PBEsol calculations performed in VASP provide the distance to the site's neighbours, maximum gap near the Fermi level and maximum atomic spin moment of the 10 point defects in crystals that contain sulfur collected here.

```json
[
  {"crystal": "MgS", "crystal structure": "wurtzite", "defect": "6.25% As", "mean distance to neighbours (Å)": 2.59, "max. gap near the Fermi level (eV)": 2.136, "max. spin moment of an atom (μB)": 0.306},
  {"crystal": "ZnAlGaS4", "crystal structure": "I-4", "defect": "Bi-doped, cell of 35 atoms", "mean distance to neighbours (Å)": 2.74, "max. gap near the Fermi level (eV)": 1.765, "max. spin moment of an atom (μB)": 0.272},
  {"crystal": "PtS2", "crystal structure": "–", "defect": "8.33% Al, sheet", "mean distance to neighbours (Å)": 2.42, "max. gap near the Fermi level (eV)": 1.684, "max. spin moment of an atom (μB)": 0.026},
  {"crystal": "MoS2", "crystal structure": "–", "defect": "7.14% Cl, sheet", "mean distance to neighbours (Å)": 2.51, "max. gap near the Fermi level (eV)": 1.620, "max. spin moment of an atom (μB)": 0.225},
  {"crystal": "MgSnP2S6", "crystal structure": "–", "defect": "Si-doped, sheet, cell of 30 atoms", "mean distance to neighbours (Å)": 2.15, "max. gap near the Fermi level (eV)": 1.577, "max. spin moment of an atom (μB)": 0.066},
  {"crystal": "Sb2S2IBr", "crystal structure": "–", "defect": "25% Se, sheet", "mean distance to neighbours (Å)": 2.71, "max. gap near the Fermi level (eV)": 1.496, "max. spin moment of an atom (μB)": 0.177},
  {"crystal": "Li2VCuS4", "crystal structure": "P-42m", "defect": "Mo-doped, cell of 32 atoms", "mean distance to neighbours (Å)": 2.24, "max. gap near the Fermi level (eV)": 1.151, "max. spin moment of an atom (μB)": 0.521},
  {"crystal": "Zn2SeS", "crystal structure": "R3m", "defect": "Ga-doped, cell of 28 atoms", "mean distance to neighbours (Å)": 2.51, "max. gap near the Fermi level (eV)": 0.968, "max. spin moment of an atom (μB)": 0.243},
  {"crystal": "Mo2SeS3", "crystal structure": "–", "defect": "25% In, sheet", "mean distance to neighbours (Å)": 2.61, "max. gap near the Fermi level (eV)": 0.607, "max. spin moment of an atom (μB)": 0.157},
  {"crystal": "Mg3Zn3Se4S2", "crystal structure": "P-4m2", "defect": "16.7% Fe", "mean distance to neighbours (Å)": 2.37, "max. gap near the Fermi level (eV)": 0.509, "max. spin moment of an atom (μB)": 3.222}
]
```

The maximum atomic spin moment shows no systematic dependence on the maximum gap near the Fermi level for these crystals. Separating the 3 crystals that contain zinc from the others gives mean maximum atomic spin moments of 1.246 μB and 0.211 μB, respectively.